PBEsol calculations in Quantum ESPRESSO 7.5 gave the band gap and mean nearest-neighbour distance listed here for 15 crystals of space group I-4.

```
crystal	band gap (eV)	mean nearest-neighbour distance (Å)
Ca2TiGeAs4	0.000	2.5712
AlIn4SbAs4	0.000	2.5714
HfSiSn2O8	2.334	1.8735
CdCu2GeSe4	0.000	2.4140
MoSnS4	0.195	2.2731
Ca2TiGeP4	0.000	2.4712
Cu2ZnSnSe4	0.000	2.4179
Zn2GeSnP4	1.017	2.3659
In2HgTe4	0.454	2.8119
RbLaAu4O8	1.476	2.0947
SiGePb2O8	0.000	1.8027
Ca2TiGeN4	2.805	2.0109
CdCuAgSiTe4	0.246	2.6047
HfV2SiO8	0.000	1.7828
Cd4SiSnO8	0.963	1.9170
```

In this table, mean nearest-neighbour distance and band gap show no clear relation.

Band gaps from PBEsol are usually smaller than measured ones.